The table lists the volume per atom and maximum zone-centre phonon frequency without LO shift of 19 crystals that contain titanium. The values were calculated with PBEsol in GPAW. The mean atomic mass depends only on the formula. The calculations do not affect it.

| crystal | structure | volume per atom (Å³) | mean atomic mass (u) | max. phonon at Γ, no LO shift (cm⁻¹) |
|---|---|---|---|---|
| TiRh | CsCl type | 14.6 | 75.39 | 193.90 |
| TiNb | CsCl type | 16.7 | 70.39 | 218.96 |
| TiSnPb2O6 | Fm-3m | 12.8 | 67.70 | 801.89 |
| BaTiS3 | R3m | 21.8 | 56.28 | 347.98 |
| Ti2AlRu | P4/mmm | 14.9 | 55.95 | 321.10 |
| ZrTiSi2 | Pmmm | 15.8 | 48.82 | 374.04 |
| Rb2TiCl6 | Fm-3m | 26.7 | 47.94 | 331.81 |
| BaTiO3 | P4mm | 12.8 | 46.64 | 517.75 |
| Li4TiNb3 | Im-3m | 14.9 | 44.29 | 487.37 |
| TiMoN2 | P-6m2 | 9.7 | 42.96 | 626.07 |
| MgTi3 | Cu3Au type | 17.3 | 41.98 | 309.07 |
| TiGe2SnO6 | P4mm | 12.8 | 40.78 | 863.27 |
| TiS | NiAs type | 14.3 | 39.96 | 363.90 |
| TiAl | WC type | 16.2 | 37.42 | 345.72 |
| TiGeC2 | P6_3mc | 12.5 | 36.13 | 754.24 |
| KTi2PC | P4mm | 21.4 | 35.56 | 595.49 |
| TiAl5Cu | P4/mmm | 15.6 | 35.19 | 350.87 |
| TiSiN2O | Cc | 14.2 | 23.99 | 947.91 |
| TiSi3O8 | Cmmm | 8.6 | 21.68 | 895.31 |

TiSiN2O has the highest maximum zone-centre phonon frequency without LO shift in the table (947.91 cm⁻¹). The lowest belongs to TiRh (193.90 cm⁻¹). The volume per atom and the maximum zone-centre phonon frequency without LO shift tend to move in opposite directions. A larger volume per atom usually goes with a lower maximum zone-centre phonon frequency without LO shift. The tendency does not hold for KTi2PC and TiRh. The volume per atom of KTi2PC is larger: 21.4 Å³ against 14.6 Å³. But its maximum zone-centre phonon frequency without LO shift is higher: 595.49 cm⁻¹ against 193.90 cm⁻¹. TiSiN2O and TiMoN2 likewise depart from the pattern. Although TiSiN2O has a larger volume per atom (14.2 Å³ versus 9.7 Å³), its maximum zone-centre phonon frequency without LO shift is higher (947.91 cm⁻¹ versus 626.07 cm⁻¹). With a volume per atom of 14.3 Å³, TiS is close to TiSiN2O at 14.2 Å³. Yet the maximum zone-centre phonon frequency without LO shift of TiS is 363.90 cm⁻¹, against 947.91 cm⁻¹ for TiSiN2O.